# Substitution energy, change in volume per atom and distance to the site's neighbours of point defects in crystals that contain sulfur

This table covers substitution energy, change in volume per atom and distance to the site's neighbours for 7 point defects in crystals that contain sulfur. The numbers come from calculations. They were run in VASP 6.6.1 with PBEsol.

```
crystal   crystal structure                      defect  substitution energy (eV)  change in volume (%)  mean distance to neighbours (Å)
ZnS                  P6_3mc  Sc-doped, cell of 36 atoms                    -0.498                   1.7                            2.469
Ni3Pb2S2               R-3m  In-doped, cell of 28 atoms                    -0.325                  -0.9                            2.776
Hg2TeS                  R3m  Se-doped, cell of 28 atoms                    -0.245                  -1.4                            2.655
ReTeS                 F-43m  Fe-doped, cell of 24 atoms                     0.469                  -1.1                            2.215
MgZn2S3                P3m1  Se-doped, cell of 48 atoms                     0.567                   0.6                            2.464
ZnHgTeS                Pmm2  Sb-doped, cell of 32 atoms                     1.031                  -0.4                            2.637
LaS2                 P2_1/c  Sb-doped, cell of 24 atoms                     3.810                   2.8                            3.104
```

The top value of the distance to the site's neighbours belongs to Sb-doped LaS2: 3.104 Å. The bottom value belongs to Fe-doped ReTeS: 2.215 Å. Compare the change in volume per atom with the distance to the site's neighbours. No clear pattern appears.